Calculations with PBE in the unnamed code provided the Debye temperature, maximum zone-centre phonon frequency without LO shift and elastic constant C13 of the 9 crystals of space group P-4m2 collected in the following table.

```
crystal     elastic Debye temperature (K)  max. phonon at Γ, no LO shift (cm⁻¹)  C13 (GPa)
Ga3AlAs4                              338                                   365         44
MgZnO2                                472                                   512        107
Ga2AsP                                371                                   347         47
MgZn2CdTe4                            191                                   272         31
GaAlAs2                               351                                   358         45
MgZn2HgTe4                            180                                   270         31
TaSiC2                                407                                   693        140
CdHgTeS                               155                                   231         36
ZnHgTeS                               166                                   250         39
```

Crystals with a higher maximum zone-centre phonon frequency without LO shift generally have a higher Debye temperature as well, although the relation is not strict. A counterexample is provided by Ga3AlAs4 and Ga2AsP. With a maximum zone-centre phonon frequency without LO shift of 365 cm⁻¹, Ga3AlAs4 exceeds the 347 cm⁻¹ of Ga2AsP in this respect, yet its Debye temperature is lower: 338 K, as opposed to 371 K for Ga2AsP. On average, the maximum zone-centre phonon frequency without LO shift is 256 cm⁻¹ for the 4 crystals that contain tellurium and 455 cm⁻¹ for the others. Among the crystals in the table, TaSiC2 has the highest maximum zone-centre phonon frequency without LO shift, at 693 cm⁻¹, and CdHgTeS has the lowest maximum zone-centre phonon frequency without LO shift, at 231 cm⁻¹.